I ran r2SCAN calculations in VASP 6.6.1 for 10 crystals of space group Pnma that contain oxygen, and the table gives the resulting maximum atomic spin moments. The geometries used here come from an earlier relaxation with PBE+U. The mean atomic mass follows from the formula alone and was not calculated.

| crystal | max. spin moment of an atom (μB) | mean atomic mass (u) |
|---|---|---|
| NaTiVO4 | 1.8 | 26.5 |
| BaVTlO4 | 0.0 | 65.2 |
| RbFeGeO4 | 4.0 | 39.7 |
| CaCr2O4 | 2.9 | 29.7 |
| KTiNiO4 | 0.9 | 30.0 |
| KFeSnO4 | 4.0 | 39.7 |
| LaCrO3 | 2.8 | 47.8 |
| MnCdFeO4 | 4.1 | 41.0 |
| MnIO4 | 3.8 | 41.0 |
| CaV2O4 | 1.9 | 29.4 |

The maximum atomic spin moment and the mean atomic mass vary largely independently of each other in these data. A mean maximum atomic spin moment of 4.0 μB is found for the 3 crystals that contain iron, compared with 2.0 μB for the remainder. BaVTlO4 shows the smallest maximum atomic spin moment (0.0 μB), and MnCdFeO4 the largest (4.1 μB).